**Worked example: Debye temperature and elastic constant C44 of crystals that contain oxygen**

Here we look at 13 crystals that contain oxygen. Their Debye temperature and elastic constant C44 were calculated with SevenNet-0+D3(BJ), using SevenNet 0.13.0, and are collected in the table.

| crystal | structure | elastic Debye temperature (K) | C44 (GPa) |
|---|---|---|---|
| LuIn3O6 | R3 | 381 | 58 |
| MgHf2ZnO6 | R3 | 408 | 54 |
| MgCdSn2O6 | R3 | 423 | 46 |
| NaNbO3 | R3c | 455 | 34 |
| LiSn2BiO6 | P4/mmm | 465 | 61 |
| SrCaHf2O6 | P4/mmm | 493 | 62 |
| LiNbO3 | R3c | 500 | 46 |
| AlGa2InO6 | P-3m1 | 510 | 92 |
| NaTi2BiO6 | Fm-3m | 550 | 71 |
| ScAlGa2O6 | R3 | 633 | 78 |
| Mg2SiSnO6 | R3 | 642 | 69 |
| ScTaSi2O8 | I-4m2 | 646 | 90 |
| Mg2TiSiO6 | R3 | 751 | 79 |

If we order the crystals by elastic constant C44, the Debye temperature mostly increases along the list as well. A case that runs against it is LuIn3O6, whose elastic constant C44 of 58 GPa exceeds the 34 GPa of NaNbO3, while its Debye temperature of 381 K is lower than the value for NaNbO3, 455 K.